What follows is a table of formation energy and minimum direct gap for 9 crystals of space group Pmmn, computed with PBE in the unnamed plane-wave code. Keep in mind that the mean atomic mass is simply worked out from the formula.

```
crystal  mean atomic mass (u)  formation energy (eV/atom)  minimum direct gap (eV)
Ta2O5                   63.13                       -2.84                      3.0
HfSnO4                  60.20                       -2.43                      1.7
ZrTiS4                  44.56                       -1.33                      0.7
MgCo2O4                 29.45                       -1.47                      0.6
ZrHfO4                  55.62                       -3.40                      4.2
CaCo2O4                 31.71                       -1.65                      1.0
HfTiO4                  48.39                       -3.11                      2.3
ZrTiO4                  33.85                       -3.10                      2.3
CdCo2O4                 42.04                       -1.02                      0.4
```

CdCo2O4 has the highest formation energy here (-1.02 eV/atom), and ZrHfO4 the lowest (-3.40 eV/atom). Mostly, the crystals with a larger minimum direct gap show a lower formation energy.

An exception shows up with Ta2O5, whose minimum direct gap of 3.0 eV is larger than that of HfTiO4 (2.3 eV). Its formation energy, -2.84 eV/atom, is nonetheless higher than the -3.11 eV/atom of HfTiO4. For the 3 entries that contain cobalt, the mean formation energy comes to -1.38 eV/atom. The remaining crystals average -2.70 eV/atom.